## A computational survey of elastic constant C12, entropy at 298 K and heat capacity at 300 K in crystals of space group R-3

The table below summarises the elastic constant C12, entropy at 298 K and heat capacity at 300 K of 15 crystals of space group R-3. All values were obtained from PET-OMAD-S calculations performed in UPET.

| crystal | C12 (GPa) | entropy at 298 K (J/(K·mol of atoms)) | isobaric heat capacity at 300 K (J/(K·mol of atoms)) |
|---|---|---|---|
| MgTiSe3 | 44.9 | 35.85 | 24 |
| MgGeSe3 | 50.1 | 35.07 | 24 |
| MgSiSe3 | 52.8 | 31.14 | 23 |
| MgGeS3 | 61.2 | 26.39 | 23 |
| MgSiS3 | 63.0 | 22.36 | 22 |
| KSbO3 | 76.0 | 21.97 | 20 |
| CdTiO3 | 152.7 | 20.98 | 20 |
| LiNbO3 | 106.2 | 18.96 | 20 |
| TiZnO3 | 169.7 | 19.08 | 20 |
| CaTiO3 | 130.3 | 18.03 | 19 |
| MgTiO3 | 140.6 | 15.29 | 19 |
| MgGeO3 | 134.4 | 14.44 | 18 |
| CaZnC2O6 | 86.4 | 17.78 | 16 |
| MgCdC2O6 | 87.5 | 16.45 | 16 |
| CaMgC2O6 | 70.5 | 16.06 | 16 |

Across the table, the elastic constant C12 spans from 44.9 GPa in MgTiSe3 up to 169.7 GPa in TiZnO3. On the whole, the data show an inverse tendency, with a lower elastic constant C12 mostly found alongside a higher entropy at 298 K.

One exception is CdTiO3 relative to CaMgC2O6. The entropy at 298 K is 20.98 J/(K·mol of atoms) for CdTiO3 and 16.06 J/(K·mol of atoms) for CaMgC2O6, but the elastic constant C12 of CdTiO3, 152.7 GPa, is higher than the 70.5 GPa of CaMgC2O6. The mean elastic constant C12 is 115.4 GPa for the 10 crystals that contain oxygen and 54.4 GPa for all others. It should be borne in mind that such calculations cannot show whether every crystal considered here can be made, and some are purely hypothetical.